Listed below are 15 crystals of the Cu3Au type together with their lattice parameter a and density. These values were obtained from calculations with r2SCAN performed in VASP. The mean atomic mass required no calculation of the crystal and was obtained from the formula alone.

```json
[
  {"crystal": "LuPt3", "a (Å)": 4.06, "mean atomic mass (u)": 190.1, "density (g/cm³)": 18.86},
  {"crystal": "YPb3", "a (Å)": 4.86, "mean atomic mass (u)": 177.6, "density (g/cm³)": 10.26},
  {"crystal": "ZrPt3", "a (Å)": 4.02, "mean atomic mass (u)": 169.1, "density (g/cm³)": 17.23},
  {"crystal": "La3Tl", "a (Å)": 5.07, "mean atomic mass (u)": 155.3, "density (g/cm³)": 7.90},
  {"crystal": "Ag3Au", "a (Å)": 4.12, "mean atomic mass (u)": 130.1, "density (g/cm³)": 12.36},
  {"crystal": "Pd3Os", "a (Å)": 3.89, "mean atomic mass (u)": 127.4, "density (g/cm³)": 14.37},
  {"crystal": "Nb3Sn", "a (Å)": 4.22, "mean atomic mass (u)": 99.4, "density (g/cm³)": 8.79},
  {"crystal": "TaCo3", "a (Å)": 3.62, "mean atomic mass (u)": 89.4, "density (g/cm³)": 12.51},
  {"crystal": "Si3Sb", "a (Å)": 4.21, "mean atomic mass (u)": 51.5, "density (g/cm³)": 4.59},
  {"crystal": "AlCo3", "a (Å)": 3.50, "mean atomic mass (u)": 50.9, "density (g/cm³)": 7.92},
  {"crystal": "RuS3", "a (Å)": 3.92, "mean atomic mass (u)": 49.3, "density (g/cm³)": 5.46},
  {"crystal": "Cr3Be", "a (Å)": 3.49, "mean atomic mass (u)": 41.3, "density (g/cm³)": 6.45},
  {"crystal": "Sc3F", "a (Å)": 4.45, "mean atomic mass (u)": 38.5, "density (g/cm³)": 2.91},
  {"crystal": "TiO3", "a (Å)": 3.19, "mean atomic mass (u)": 24.0, "density (g/cm³)": 4.92},
  {"crystal": "Si3B", "a (Å)": 3.61, "mean atomic mass (u)": 23.8, "density (g/cm³)": 3.36}
]
```

In most cases, a higher mean atomic mass was accompanied by a higher density. An exception to this tendency was La3Tl: its mean atomic mass was higher than that of TaCo3 (155.3 u against 89.4 u), yet its density was lower (7.90 g/cm³ against 12.51 g/cm³). Because the volume per atom of La3Tl (32.64 Å³) exceeded that of TaCo3 (11.87 Å³), La3Tl had the lower density in spite of its heavier atoms. The highest density in the table was found for LuPt3 (18.86 g/cm³), the lowest for Sc3F (2.91 g/cm³).